## Results for crystals of three elements: minimum optical phonon frequency and bulk modulus

The following table holds the minimum optical phonon frequency and bulk modulus of 12 crystals of three elements. Each value was obtained from a PBE calculation in the unnamed code.

| crystal | structure | min. optical phonon at Γ (cm⁻¹) | bulk modulus (GPa) |
|---|---|---|---|
| SnPb6Se7 | I4/mmm | -51.0 | 47 |
| Mg2TeSe | P-6m2 | 101.1 | 52 |
| CuInS2 | Pmn2_1 | 53.8 | 60 |
| Ga3As2P | I-4m2 | 72.9 | 66 |
| LaClO | P4/nmm | 100.2 | 68 |
| LiBiO3 | R-3c | -154.6 | 106 |
| Ni6Sn2P | P-62m | 98.5 | 143 |
| Sc2CN | P4/mmm | 236.1 | 173 |
| VCoSi | half-Heusler | 295.0 | 193 |
| Sc6AlN7 | C2/m | -62.8 | 202 |
| Co3HgC | Pm-3m | 120.7 | 211 |
| TaIrO4 | Cmmm | 38.0 | 250 |

Of all crystals in the table, TaIrO4 has the highest bulk modulus, at 250 GPa. The lowest bulk modulus belongs to SnPb6Se7, at 47 GPa. In these data, the bulk modulus and the minimum optical phonon frequency appear unrelated.

In the table of phonon frequencies, a negative value denotes an imaginary frequency. Such a frequency shows that the structure is not stable in this form.